Calculated values (r2SCAN, GPAW) of the band gap and effective electron mass are listed for 10 crystals of three elements.

| crystal | band gap (eV) | electron mass (mₑ) |
|---|---|---|
| KTaO3 (R-3) | 5.04 | 2.89 |
| AlPS4 (I-4) | 2.77 | 0.86 |
| LiBiI4 (Imma) | 2.02 | 0.39 |
| Cs3CuS (P6_3/mmc) | 1.95 | 0.60 |
| Zn2CdTe3 (C222_1) | 1.55 | 0.11 |
| Rb5AgTe3 (P-62m) | 1.41 | 0.29 |
| Cd3Se2S (R3) | 1.17 | 0.11 |
| Lu3AsSe3 (R3m) | 0.98 | 0.54 |
| Al2In3As5 (Cm) | 0.93 | 0.07 |
| Pt2PN3 (P2_1) | 0.32 | 0.22 |

Crystals with a larger effective electron mass mostly have a larger band gap as well. Counterexample: Lu3AsSe3 and Zn2CdTe3. Effective electron mass: 0.54 mₑ and 0.11 mₑ. Band gap: 0.98 eV and 1.55 eV. So Lu3AsSe3 has the larger effective electron mass and yet the smaller band gap.